The maximum atomic spin moment and maximum gap near the Fermi level in this table rest on calculations with PBEsol in Quantum ESPRESSO and cover 11 point defects in crystals that contain magnesium.

```
crystal     crystal structure                                                             defect  max. spin moment of an atom (μB)  max. gap near the Fermi level (eV)
Mg2Ga3InO8               R-3m                                       Mg vacancy, cell of 27 atoms                              0.41                               2.599
Mg3Al2O6                  R3m                                                            16.7% N                              0.72                               1.430
MgZnW2O8                   P2                          W vacancy (site 2 of 2), cell of 23 atoms                              0.97                               2.261
Mg5ZnO6                  C2/m                                                           6.67% Au                              0.42                               1.034
Mg3Pb3SeS5               P3m1                                         In-doped, cell of 48 atoms                              0.20                               0.529
Mg2SiSnN4                 I-4                         Mg vacancy (site 2 of 2), cell of 31 atoms                              0.32                               0.991
Mg2SiO4                spinel                                         Ga-doped, cell of 28 atoms                              0.13                               4.413
MgAlGaO4                 Imma                                         Cu-doped, cell of 28 atoms                              0.60                               2.505
MgTiO3                    R-3                                                            16.7% N                              0.57                               2.139
Mg7ZnO8                  P2/m                                                           14.3% Li                              0.19                               4.027
MgGa2GeN4                Pmm2  Bi-doped, +2% biaxial strain in the (001) plane, cell of 32 atoms                              0.17                               0.795
```

The maximum atomic spin moment ranges from 0.13 μB for Ga-doped Mg2SiO4 to 0.97 μB for the W vacancy in MgZnW2O8. The maximum gap near the Fermi level and the maximum atomic spin moment show no clear relation in this table. The mean maximum atomic spin moment is 0.50 μB for the 8 crystals that contain oxygen and 0.23 μB for all other entries.